For 9 crystals that contain boron, the elastic constant C44, transverse speed of sound and elastic constant C11 were calculated with PBEsol, using VASP, and the results are collected in the following table.

<table>
<tr><th>crystal</th><th>C44 (GPa)</th><th>transverse speed of sound (km/s)</th><th>C11 (GPa)</th></tr>
<tr><td>AlB2SbP2 (I-4m2)</td><td>91</td><td>4.43</td><td>217.7</td></tr>
<tr><td>B2PN (I-42d)</td><td>259</td><td>8.32</td><td>494.3</td></tr>
<tr><td>Zr2BC (P4/mmm)</td><td>105</td><td>4.46</td><td>356.0</td></tr>
<tr><td>CuBTe2 (I-42d)</td><td>58</td><td>2.63</td><td>122.5</td></tr>
<tr><td>Hf3AlB8 (P6/mmm)</td><td>211</td><td>4.73</td><td>575.0</td></tr>
<tr><td>InBSbN (R3m)</td><td>33</td><td>2.72</td><td>176.1</td></tr>
<tr><td>InBPN (P3m1)</td><td>49</td><td>3.85</td><td>251.1</td></tr>
<tr><td>InB2SbP2 (P3m1)</td><td>47</td><td>3.06</td><td>135.3</td></tr>
<tr><td>YSc3B8 (P6/mmm)</td><td>182</td><td>6.73</td><td>472.1</td></tr>
</table>

As a rule, though not without exceptions, the transverse speed of sound is higher for those crystals whose elastic constant C11 is higher. If Hf3AlB8 is compared with B2PN, the tendency is seen to be reversed. The elastic constant C11 of Hf3AlB8 (575.0 GPa) is higher than that of B2PN (494.3 GPa), whereas its transverse speed of sound (4.73 km/s) is lower than that of B2PN (8.32 km/s). The highest elastic constant C11 in the table is found for Hf3AlB8, at 575.0 GPa, and the lowest elastic constant C11 for CuBTe2, at 122.5 GPa.